# Band gap, bulk modulus and volume per atom of crystals of space group P-6m2 that contain sulfur: calculated values

The following table covers 8 crystals of space group P-6m2 that contain sulfur. The band gap, bulk modulus and volume per atom given there were calculated in VASP with PBEsol. I would add that PBEsol tends to give band gaps smaller than those measured.

```
crystal    band gap (eV)  bulk modulus (GPa)  volume per atom (Å³)
Ni2SeS             0.000               147.1                  13.8
Y4As2S3            0.000                69.1                  24.6
LiScS2             0.959                64.4                  20.4
Y2Se2S             0.774                60.2                  29.0
Na2Be3S4           2.341                38.3                  19.9
Ba3SeS2            2.013                43.3                  32.7
MgPbSeS            0.670                61.5                  23.0
AlGaIn2S6          0.348                82.8                  20.6
```

Crystals with a larger band gap tend, on the whole, to have a lower bulk modulus. For LiScS2 and Y2Se2S the tendency is reversed. The band gap is 0.959 eV for LiScS2 and 0.774 eV for Y2Se2S, while the bulk modulus is 64.4 GPa and 60.2 GPa, so that the bulk modulus of LiScS2 is higher despite its larger band gap.